We used MACE 0.3.16 with MACE-MPA-0+D3(BJ) to calculate the density, volume per atom and formation energy of 13 crystals that contain aluminium, and the table summarizes what came out. The mean atomic mass is not a result of the calculations but follows directly from the formula.

| crystal | density (g/cm³) | volume per atom (Å³) | mean atomic mass (u) | formation energy (eV/atom) |
|---|---|---|---|---|
| AlGaInSb3 (Imm2) | 5.21 | 30.622 | 96.1 | -0.0739 |
| Al2GaP3 (Imm2) | 2.97 | 20.202 | 36.1 | -0.5217 |
| Al2Ru (I4/mmm) | 6.42 | 13.362 | 51.7 | -0.7285 |
| LuAlGa2O6 (R3) | 7.11 | 10.214 | 43.7 | -2.7969 |
| Al2SbP (P-4m2) | 3.57 | 24.010 | 51.7 | -0.2659 |
| TaAlO4 (Pbcn) | 7.40 | 10.172 | 45.3 | -3.1489 |
| AlB3PN3 (Cm) | 2.48 | 11.062 | 16.6 | -0.6363 |
| Al4Ga2SbAs3P2 (P1) | 4.01 | 22.647 | 54.7 | -0.3776 |
| Al2CdSe4 (spinel) | 5.09 | 22.488 | 68.9 | -0.7964 |
| LuAlO3 (R32) | 7.60 | 10.919 | 50.0 | -3.4590 |
| Al5InAs3P3 (P1) | 3.53 | 22.214 | 47.3 | -0.4450 |
| Al4Te2SeS (P3m1) | 3.73 | 26.376 | 59.3 | -0.4960 |
| Al3SbP2 (Cc) | 3.24 | 22.597 | 44.1 | -0.3848 |

There is a general tendency for the formation energy to be higher where the volume per atom is larger. Al2CdSe4 and Al2GaP3 run against this tendency. Although the volume per atom of Al2CdSe4 is larger, 22.488 Å³ as against 20.202 Å³, its formation energy (-0.7964 eV/atom) is lower than that of Al2GaP3 (-0.5217 eV/atom).